# A table of density and volume per atom for crystals that contain oxygen

Here we summarize CHGNet 0.3.0 calculations in the chgnet package of the density and volume per atom for 19 crystals that contain oxygen. The column with the mean atomic mass needs no calculation, since it follows from the formula.

| crystal | density (g/cm³) | mean atomic mass (u) | volume per atom (Å³) |
|---|---|---|---|
| TaWO5 (Amm2) | 7.443 | 63.54 | 14.2 |
| Ba2NbRuO6 (P4/mmm) | 6.710 | 56.46 | 14.0 |
| BaSrZnO3 (Imm2) | 5.562 | 56.39 | 16.8 |
| Ba2ScNbO6 (Fm-3m) | 5.834 | 50.85 | 14.5 |
| SnO2 (P4_2/mnm) | 6.623 | 50.24 | 12.6 |
| Sr2RhO4 (I4/mmm) | 5.724 | 48.88 | 14.2 |
| SrTiNbSnO6 (F-43m) | 5.654 | 44.31 | 13.0 |
| ScInO3 (R3c) | 5.480 | 41.55 | 12.6 |
| MgZn4CdO6 (Cm) | 5.234 | 41.19 | 13.1 |
| ZrO2 (Pca2_1) | 5.783 | 41.07 | 11.8 |
| Ni3TeO6 (R3) | 6.173 | 39.97 | 10.8 |
| Sr3ZrTi2O9 (P4/mmm) | 4.993 | 39.59 | 13.2 |
| Ca2Zn3O5 (Immm) | 4.830 | 35.63 | 12.2 |
| CaNi4O8 (R-3m) | 4.201 | 30.99 | 12.2 |
| GdH3O3 (P6_3/m) | 5.333 | 29.75 | 9.3 |
| Si3GeO8 (R-3) | 5.001 | 23.74 | 7.9 |
| MgSiO3 (Pnma) | 3.978 | 20.08 | 8.4 |
| MgSiO3 (Cmcm) | 4.000 | 20.08 | 8.3 |
| CO2 (P3_121) | 3.297 | 14.67 | 7.4 |

There is a tendency for the mean atomic mass and the density to rise together, so a higher mean atomic mass usually comes with a higher density. One exception is BaSrZnO3, with a mean atomic mass of 56.39 u and a density of 5.562 g/cm³, compared with Ni3TeO6, with a mean atomic mass of 39.97 u and a density of 6.173 g/cm³. Its mean atomic mass is higher, but its density is lower. Density is mean atomic mass over volume per atom, so heavier atoms can still give a lower density if they are spread out enough. That is the case for BaSrZnO3, with 16.8 Å³ per atom against 10.8 Å³ for Ni3TeO6. Sr3ZrTi2O9 and GdH3O3 also go against the tendency. The mean atomic mass of Sr3ZrTi2O9 is higher (39.59 u against 29.75 u), but its density (4.993 g/cm³) is lower than that of GdH3O3 (5.333 g/cm³). Why is Sr3ZrTi2O9 less dense than GdH3O3 when its atoms are heavier? They take up more room, 13.2 Å³ per atom against 9.3 Å³, and that explains it. The mean density is 4.326 g/cm³ for the 3 crystals that contain silicon and 5.555 g/cm³ for all others.